Here we look at 15 crystals that contain tellurium. Their transverse speed of sound and density were calculated with PBEsol, using VASP 6.6.1, and are collected in the table.

```
crystal	transverse speed of sound (km/s)	density (g/cm³)
CdPbTeSe (R3m)	1.66	7.91
BeHg3Te4 (P-43m)	1.53	7.51
BiSbTe2Se (C2)	0.98	7.24
CdTe (P6_222)	1.62	6.56
In2Te5 (I4/m)	1.57	6.20
KLuTe2 (R-3m)	1.82	5.86
Cd4Te3S (Cm)	1.58	5.66
LiAl3Ag2Te6 (P31m)	1.71	5.66
Cd3TeSeS (Imm2)	1.65	5.51
Cd5TeSeS3 (R3m)	1.71	5.28
Sr4Te3O (Pm-3m)	2.28	4.77
Al2TeC (I-42d)	3.47	4.34
Mg3TeSeS (P3m1)	2.13	3.18
Mg2TeS (Cm)	2.03	3.16
Mg4TeS3 (Cm)	2.37	2.68
```

- In this set, no crystal has a transverse speed of sound above that of Al2TeC (3.47 km/s), and none has one below that of BiSbTe2Se (0.98 km/s).
- Here the density and the transverse speed of sound tend to move in opposite directions.
- Check CdPbTeSe and In2Te5 for yourself. CdPbTeSe has the higher density (7.91 g/cm³, against 6.20 g/cm³ for In2Te5), yet its transverse speed of sound (1.66 km/s) is higher than that of In2Te5 (1.57 km/s).